Calculated values (LAK, VASP) of the effective electron mass, formation energy, band gap and volume per atom are listed for 12 crystals of space group Fm-3m.

| crystal | electron mass (mₑ) | formation energy (eV/atom) | band gap (eV) | volume per atom (Å³) |
|---|---|---|---|---|
| Ca2ZrPbO6 | 0.4 | -2.583 | 3.2 | 14.64 |
| Ba2ZrTiO6 | 0.7 | -3.562 | 2.9 | 14.14 |
| Sr2TiPbO6 | 0.4 | -2.685 | 2.1 | 13.83 |
| Ca2TiPbO6 | 0.4 | -2.534 | 2.4 | 13.38 |
| Cs2AgSbCl6 | 0.4 | -1.616 | 1.9 | 31.42 |
| Sr2ZrTiO6 | 0.7 | -3.562 | 3.0 | 13.36 |
| Cs2TaNbO6 | 0.5 | -2.629 | 2.0 | 14.36 |
| Ca2ZrTiO6 | 0.7 | -3.432 | 3.1 | 12.89 |
| Rb2CaMgF6 | 0.5 | -3.752 | 7.9 | 15.22 |
| Cs2AgSbBr6 | 0.3 | -1.412 | 1.4 | 36.67 |
| Cs2AgSbI6 | 0.2 | -1.119 | 0.7 | 45.52 |
| Ba2TaAlO6 | 1.0 | -3.336 | 4.2 | 12.99 |

Range of the volume per atom: from 12.89 Å³ for Ca2ZrTiO6 to 45.52 Å³ for Cs2AgSbI6. The volume per atom tends to be smaller where the effective electron mass is larger. Cs2TaNbO6 and Ca2TiPbO6 go against this. Cs2TaNbO6 has the larger effective electron mass (0.5 mₑ against 0.4 mₑ), yet its volume per atom is larger: 14.36 Å³ against 13.38 Å³. A further counterexample is Rb2CaMgF6 compared with Sr2TiPbO6. Its effective electron mass is larger (0.5 mₑ against 0.4 mₑ), and its volume per atom is nevertheless larger (15.22 Å³ against 13.83 Å³). Down the group, the volume per atom rises throughout: Cs2AgSbCl6 31.42 Å³, Cs2AgSbBr6 36.67 Å³, Cs2AgSbI6 45.52 Å³.